CP2K 2026.2 calculations with rev-vdW-DF2 gave the electron affinity and band gap of the 7 films that contain arsenic set out in the table. These runs used structures relaxed previously with r2SCAN.

\begin{tabular}{lrrrr}
\hline
crystal & crystal structure & film & electron affinity (eV) & band gap (eV) \\
\hline
Ga2In2AsN3(11-20) & R3m & 5.3 Å & 4.87 & 0.3 \\
Al2GaAsP2(010) & Imm2 & 5.9 Å & 5.20 & 0.4 \\
In3As2P(100) & I-4m2 & 6.4 Å & 4.53 & 0.5 \\
GaIn2AsP2(010) & Imm2 & 18.4 Å & 4.44 & 0.6 \\
In5As4P(11-20) & R3m & 8.6 Å & 4.21 & 0.9 \\
Sr3As4(010) & Fdd2 & 4.4 Å & 2.49 & 1.0 \\
AlAs(10-10) & wurtzite & 13.9 Å & 3.96 & 1.5 \\
\hline
\end{tabular}

Of the crystals listed, Al2GaAsP2(010) has the largest electron affinity, at 5.20 eV, whilst Sr3As4(010) has the smallest, at 2.49 eV. Taken across the table, the crystals with the larger electron affinity mostly show the smaller band gap.

Compare Al2GaAsP2(010) and Ga2In2AsN3(11-20). Although Al2GaAsP2(010) has the larger electron affinity (5.20 eV, with 4.87 eV for Ga2In2AsN3(11-20)), its band gap is larger, at 0.4 eV against 0.3 eV. Taking only the 3 crystals that contain gallium gives a mean electron affinity of 4.84 eV. The rest of the table gives 3.80 eV.